Ionisation energy, minimum direct gap and electron affinity of sheets that contain sulfur

For 6 sheets that contain sulfur, the table gives the ionisation energy, minimum direct gap and electron affinity as calculated with optB88-vdW in Quantum ESPRESSO 7.5. Relaxation of the structures was done earlier with PBE+D3(BJ), not with the method used here.

```
crystal,form,ionisation energy (eV),minimum direct gap (eV),electron affinity (eV)
Sb2S3,2 layers,5.851,0.53,5.3
SnS2,"parallel, S over Sn",6.937,1.48,5.7
WMoSe2S2,single layer,5.723,1.72,4.0
MoS2,2 layers,5.688,1.75,4.5
WS2,"parallel, S over S",5.773,1.91,4.1
HfS2,2 layers,6.564,2.03,5.4
```

In this table, minimum direct gap and electron affinity show no clear relation. The minimum direct gap ranges from 0.53 eV for Sb2S3 to 2.03 eV for HfS2.